Crystals that contain tungsten: shear moduli

This table covers 6 crystals that contain tungsten. The columns give shear moduli, calculated with PET-MAD-S 1.6 in UPET 0.3.1. No calculation is needed for the mean atomic mass. The formula gives it.

| crystal | mean atomic mass (u) | shear modulus (GPa) |
|---|---|---|
| TaW2Mo2C5 (P3m1) | 80 | 198.64 |
| NbW3C2N2 (Pmm2) | 87 | 183.01 |
| TaW3Si8 (C2/m) | 80 | 166.22 |
| TiWPC (P-6m2) | 69 | 131.81 |
| Ir3WO8 (C2/m) | 74 | 102.65 |
| NbWMo2 (Heusler) | 117 | 95.91 |

TaW2Mo2C5 has the highest shear modulus in the table, 198.64 GPa. The lowest shear modulus belongs to NbWMo2, with 95.91 GPa. The shear modulus and the mean atomic mass show no clear relation in this table. The crystals that contain carbon number 3. Their shear modulus is 171.15 GPa on average, against 121.59 GPa for the others.

These calculations do not show whether all of these crystals can be made. Some exist only on paper.